## Crystals of space group C2/m: formation energy, density and maximum atomic spin moment

This table gives formation energy, density and maximum atomic spin moment for 7 crystals of space group C2/m. Calculations done in SIESTA 5.4.2 at the LDA level.

| crystal | formation energy (eV/atom) | density (g/cm³) | max. spin moment of an atom (μB) |
|---|---|---|---|
| FeCoPt | -0.0104 | 14.15 | 2.651 |
| Co5Rh | 0.0684 | 10.34 | 1.569 |
| FeHgPd2O4 | -0.8738 | 8.94 | 1.518 |
| VPt2Se6 | -0.4203 | 8.58 | 1.358 |
| Sr2RuSnO6 | -2.4106 | 6.55 | 1.298 |
| Cr2CuAgO4 | -1.5785 | 6.49 | 2.715 |
| Ti2NbVO8 | -3.2334 | 4.92 | 1.350 |

Density runs from 4.92 g/cm³ for Ti2NbVO8 up to 14.15 g/cm³ for FeCoPt. Most crystals here follow one pattern. The higher the density, the higher the formation energy. A few break it. FeCoPt is an exception with respect to Co5Rh. Its density is higher (14.15 g/cm³ against 10.34 g/cm³), but its formation energy is lower (-0.0104 eV/atom against 0.0684 eV/atom). 4 crystals contain oxygen. Their mean density is 6.72 g/cm³. The others average 11.02 g/cm³. Volumes from LDA tend to be slightly smaller than measured ones. So densities come out slightly too high.